For 11 crystals that contain nitrogen, the Debye temperature, Poisson's ratio and longitudinal speed of sound were calculated with UPET at the PET-OMAD-S level and are given in the table. Values of the mean atomic mass follow from the composition and were not obtained from the calculations.

```
crystal     structure  elastic Debye temperature (K)  Poisson's ratio  longitudinal speed of sound (km/s)  mean atomic mass (u)
Mg2SiGeN4          Pc                          728.5            0.260                                 8.7                  25.7
Sc4Al3GaN8         Pm                          875.6            0.214                                 9.5                  27.7
Ti2VCN2        I4/mmm                          883.3            0.235                                 9.5                  31.1
Nb6C5N          P-31m                          644.6            0.279                                 7.8                  52.6
Zr4NbN5          R-3m                          614.6            0.275                                 7.5                  52.8
Zr5HfC3N3          Cm                          621.0            0.231                                 7.3                  59.4
HfTiRuN3         P3m1                          595.4            0.253                                 6.8                  61.6
TaNb3N4          Pmm2                          649.3            0.240                                 7.4                  64.5
ZrHfCN             Pm                          556.2            0.229                                 6.5                  73.9
TaNbN2             Pm                          610.5            0.237                                 6.9                  75.5
WMoN2            P3m1                          590.9            0.275                                 6.9                  77.0
```

The Debye temperature is highest for Ti2VCN2 (883.3 K) and lowest for ZrHfCN (556.2 K). For most crystals in the table, a higher longitudinal speed of sound corresponds to a higher Debye temperature. The trend is broken by Nb6C5N and TaNb3N4. With 7.8 km/s, Nb6C5N has a higher longitudinal speed of sound than TaNb3N4 with 7.4 km/s, but the Debye temperature of Nb6C5N (644.6 K) is lower than that of TaNb3N4 (649.3 K). For the 3 crystals that contain hafnium, the mean Debye temperature is 590.9 K. The rest have a mean of 699.7 K.